## Maximum shift of a host atom and defect formation energy of tellurium interstitials in crystals that contain tellurium

We used MACE 0.3.16 with MACE-MPA-0 to calculate the maximum shift of a host atom and defect formation energy of 11 tellurium interstitials in crystals that contain tellurium. The table shows what came out.

```json
[
  {"crystal": "Ge2TeS", "crystal structure": "Cm", "defect": "Te interstitial, cell of 37 atoms", "max. shift of a host atom (Å)": 1.02, "defect formation energy (eV)": 1.17},
  {"crystal": "Na2Te", "crystal structure": "antifluorite", "defect": "Te interstitial, cell of 25 atoms", "max. shift of a host atom (Å)": 1.08, "defect formation energy (eV)": 1.32},
  {"crystal": "ReMoTe2S2", "crystal structure": "Imm2", "defect": "Te interstitial, cell of 25 atoms", "max. shift of a host atom (Å)": 1.16, "defect formation energy (eV)": 3.27},
  {"crystal": "Zn2TeSe", "crystal structure": "P3m1", "defect": "Te interstitial, cell of 37 atoms", "max. shift of a host atom (Å)": 1.36, "defect formation energy (eV)": 2.12},
  {"crystal": "PbTe", "crystal structure": "rock salt", "defect": "Te interstitial, cell of 33 atoms", "max. shift of a host atom (Å)": 1.36, "defect formation energy (eV)": 2.89},
  {"crystal": "ZnTe", "crystal structure": "zinc blende", "defect": "Te interstitial, cell of 33 atoms", "max. shift of a host atom (Å)": 1.36, "defect formation energy (eV)": 2.51},
  {"crystal": "LiGaTe2", "crystal structure": "P-4m2", "defect": "Te interstitial, cell of 33 atoms", "max. shift of a host atom (Å)": 1.42, "defect formation energy (eV)": 1.03},
  {"crystal": "Mg3CdTe4", "crystal structure": "P-43m", "defect": "Te interstitial, cell of 33 atoms", "max. shift of a host atom (Å)": 1.43, "defect formation energy (eV)": 1.60},
  {"crystal": "Cd2TeSe", "crystal structure": "P-4m2", "defect": "Te interstitial, cell of 33 atoms", "max. shift of a host atom (Å)": 1.44, "defect formation energy (eV)": 1.40},
  {"crystal": "MgTe", "crystal structure": "Cmc2_1", "defect": "Te interstitial, +1.5% biaxial strain in the (10-10) plane, cell of 33 atoms", "max. shift of a host atom (Å)": 1.51, "defect formation energy (eV)": 3.08},
  {"crystal": "ZnCdTe2", "crystal structure": "R3m", "defect": "Te interstitial, −3% biaxial strain in the (0001) plane, cell of 29 atoms", "max. shift of a host atom (Å)": 1.98, "defect formation energy (eV)": 1.82}
]
```

We looked for a link between the maximum shift of a host atom and the defect formation energy, but in this table there is no clear one. The 3 crystals that contain cadmium have a mean maximum shift of a host atom of 1.62 Å, compared with 1.28 Å for the others. We consider neutral defects only, with energies taken relative to the pure elements as the source and sink of atoms.